Density, elastic constant C13 and elastic constant C12 of crystals of space group I4_1/amd

Below, density, elastic constant C13 and elastic constant C12 for 17 crystals of space group I4_1/amd. All of it was calculated in UPET at the PET-OMAD-S level.

| crystal | density (g/cm³) | C13 (GPa) | C12 (GPa) |
|---|---|---|---|
| P2Se | 4.62 | 62.80 | 28.63 |
| SnO2 | 6.08 | 113.75 | 72.43 |
| ScAsO4 | 4.36 | 109.79 | 56.27 |
| NbAl | 6.02 | 71.23 | 145.86 |
| HfO2 | 8.45 | 143.41 | 105.56 |
| Ge2Sn | 5.49 | 40.58 | 25.52 |
| SrCu2O2 | 5.75 | 73.31 | 34.38 |
| LaPO4 | 4.66 | 64.80 | 49.62 |
| ScPO4 | 3.70 | 114.02 | 39.87 |
| SiSn2 | 6.42 | 42.64 | 37.52 |
| ZrHfN2 | 10.68 | 101.98 | 101.71 |
| CaSi2 | 2.67 | 43.02 | 22.77 |
| YVS4 | 3.18 | 39.76 | 21.82 |
| YScN2 | 5.26 | 82.12 | 77.83 |
| YTaO4 | 6.40 | 85.55 | 64.95 |
| MoB | 8.72 | 182.08 | 182.02 |
| ZrCO4 | 4.98 | 159.91 | 27.20 |

The highest elastic constant C12 belongs to MoB, at 182.02 GPa, and the lowest elastic constant C12 to YVS4, at 21.82 GPa. Sort by density and the elastic constant C12 mostly climbs along, though a few crystals step out of line.

Take SiSn2 and YScN2: the density is higher for SiSn2 (6.42 g/cm³ against 5.26 g/cm³), but the elastic constant C12 is lower (37.52 GPa against 77.83 GPa). Ge2Sn and ScAsO4 likewise go against the tendency. Although Ge2Sn has a higher density than ScAsO4 (5.49 g/cm³ and 4.36 g/cm³), the elastic constant C12 of Ge2Sn is lower (25.52 GPa and 56.27 GPa). Compare SnO2 and NbAl: the density is almost equal (6.08 g/cm³ against 6.02 g/cm³), the elastic constant C12 is not (72.43 GPa against 145.86 GPa).